Below are the electron affinity, ionisation energy and band gap of 7 sheets that contain bismuth, all computed with r2SCAN using VASP 6.6.1. The geometries used here were relaxed with r2SCAN+D3(BJ) beforehand.

| crystal | form | electron affinity (eV) | ionisation energy (eV) | band gap (eV) |
|---|---|---|---|---|
| BiBrO | 2 layers | 4.779 | 7.446 | 2.7 |
| Bi2TeSe2 | single layer | 4.684 | 6.164 | 1.5 |
| Bi2Sb4Te3Se6 | 2 layers | 4.665 | 5.477 | 0.8 |
| Bi2Te2Se | 2 layers | 4.545 | 5.370 | 0.8 |
| Bi2Te2S | 2 layers | 4.513 | 5.415 | 0.9 |
| BiSbTe2Se | 3 layers | 4.467 | 5.019 | 0.6 |
| BiSb5Te9 | 2 layers | 4.249 | 4.902 | 0.7 |

Of all entries, BiBrO has the largest electron affinity (4.779 eV) and BiSb5Te9 the smallest electron affinity (4.249 eV). In most cases, a crystal with a larger electron affinity also has a higher ionisation energy. One exception is Bi2Te2Se compared with Bi2Te2S: a larger electron affinity (4.545 eV against 4.513 eV), but a lower ionisation energy (5.370 eV against 5.415 eV).